A table of Poisson's ratio, elastic constant C11, transverse speed of sound and elastic constant C12 for crystals of space group P-3m1

Here we look at 10 crystals of space group P-3m1. Their Poisson's ratio, elastic constant C11, transverse speed of sound and elastic constant C12 were calculated with PET-OMat-S, using UPET 0.3.1, and are given in the table.

```
crystal     Poisson's ratio  C11 (GPa)  transverse speed of sound (km/s)  C12 (GPa)
Ni2CuAuSn2             0.43      161.1                               1.2        119
FeMo2                  0.36      317.4                               2.6        160
ZnNiGe2                0.34      127.7                               2.1         82
ZnNiSn2                0.32      113.1                               2.0         58
SnPb2S3                0.29       88.2                               2.0         31
PdRu4                  0.29      472.2                               3.3        167
HfCrN2                 0.27      371.1                               3.5         95
ZrCrN2                 0.26      359.1                               4.3        101
TiWSe2                 0.26      210.8                               2.9         84
TiCrN2                 0.25      425.3                               4.9        134
```

The highest elastic constant C12 we found belongs to PdRu4, at 167 GPa. The lowest belongs to SnPb2S3, at 31 GPa. Most of the time, the crystals whose elastic constant C11 is higher are also the ones whose elastic constant C12 is higher. HfCrN2 and Ni2CuAuSn2 depart from this pattern. The elastic constant C11 is higher for HfCrN2 (371.1 GPa) than for Ni2CuAuSn2 (161.1 GPa), yet the elastic constant C12 of HfCrN2, at 95 GPa, is lower than the 119 GPa found for Ni2CuAuSn2. For the 3 crystals in the table that contain tin, the mean elastic constant C12 comes to 69 GPa. For all the others it is 118 GPa.